For 12 crystals of space group Cmcm, the density of states near the Fermi level and mean nearest-neighbour distance were calculated with optB88-vdW, using CP2K 2026.2, and are given in the following table. The mean atomic mass is determined by the formula alone and requires no calculation.

| crystal | DOS within 0.2 eV of the Fermi level (states/eV per atom) | mean nearest-neighbour distance (Å) | mean atomic mass (u) |
|---|---|---|---|
| CaSi | 0.415 | 2.766 | 34.08 |
| Al2Ru | 0.422 | 2.599 | 51.68 |
| SrSi | 0.347 | 2.875 | 57.85 |
| YSi | 0.525 | 2.739 | 58.50 |
| TiGe2 | 0.349 | 2.659 | 64.38 |
| AgPdSi2 | 0.399 | 2.549 | 67.62 |
| CaSn | 0.504 | 3.125 | 79.39 |
| MgAg2 | 0.322 | 2.874 | 80.02 |
| BaSi | 0.339 | 2.960 | 82.71 |
| AuPdSi2 | 0.389 | 2.543 | 89.89 |
| HgPdSi2 | 0.440 | 2.585 | 90.80 |
| Au2PbSb2 | 0.548 | 2.690 | 168.93 |

Of all crystals listed, Au2PbSb2 has the highest density of states near the Fermi level (0.548 states/eV per atom) and MgAg2 the lowest (0.322 states/eV per atom). No systematic dependence of the mean nearest-neighbour distance on the density of states near the Fermi level can be discerned among the crystals listed.